Computed values of band gap and refractive index for crystals that contain magnesium

Calculated values of the band gap and refractive index are given below for 7 crystals that contain magnesium. They were obtained with PBE, using Quantum ESPRESSO. Relaxation of the crystal structures had been carried out with PBEsol before the present calculations were made. No calculation enters the mean atomic mass, which is fixed by the formula of each crystal.

| crystal | structure | band gap (eV) | mean atomic mass (u) | long-wavelength refractive index |
|---|---|---|---|---|
| KMgF3 | cubic perovskite | 7.4 | 24 | 1.4 |
| Mg4SiGeO8 | F-43m | 4.0 | 23 | 1.8 |
| Mg4TiSiO8 | F-43m | 4.7 | 22 | 1.9 |
| Mg2ZnO3 | P-3m1 | 3.2 | 27 | 1.9 |
| Mg4SiPbO8 | F-43m | 1.8 | 33 | 2.0 |
| Mg3PCl3 | Pm-3m | 2.4 | 30 | 2.1 |
| MgS | rock salt | 2.8 | 28 | 2.3 |

The refractive index and the band gap are broadly related in the opposite sense, a higher refractive index usually going with a smaller band gap. An exception is provided by MgS and Mg4SiPbO8. The refractive index is higher for MgS, at 2.3 compared with 2.0, yet the band gap of MgS is larger, at 2.8 eV compared with 1.8 eV. At one end of the range lies MgS, with a refractive index of 2.3, and at the other end lies KMgF3, with a refractive index of 1.4.

Not all of the crystals considered here are necessarily accessible in practice. Calculations of this kind do not decide that question, and some of the crystals exist only on paper.